### Crystals of two elements and their calculated elastic constant C11, density and elastic constant C44

Listed below are the elastic constant C11, density and elastic constant C44 of 10 crystals of two elements. The numbers come from calculations with LDA as the method and the unnamed code as the code.

```
crystal,structure,C11 (GPa),density (g/cm³),C44 (GPa)
CdTe,zinc blende,58.5,6.06,22
Tl4C3,R-3m,157.0,11.05,27
Mg2Sn,antifluorite,81.5,3.76,34
ZnO,wurtzite,220.7,5.96,38
ThPt3,Cu3Au type,293.7,18.94,53
SiO2,P4_12_12,47.4,2.38,70
FePd,CsCl type,133.4,10.35,98
MnPt,CsCl type,116.9,14.77,116
WN,WC type,717.0,16.61,138
TiPt3,Cu3Au type,410.0,18.10,162
```

The density and the elastic constant C11 move mostly in the same direction: a higher density usually goes with a higher elastic constant C11. Compare MnPt with ZnO: although MnPt has the higher density, 14.77 g/cm³ as opposed to 5.96 g/cm³, its elastic constant C11 (116.9 GPa) is lower than that of ZnO (220.7 GPa). The 3 crystals that contain platinum have a mean density of 17.27 g/cm³, the others one of 8.02 g/cm³. The highest density in this set belongs to ThPt3 (18.94 g/cm³) and the lowest to SiO2 (2.38 g/cm³).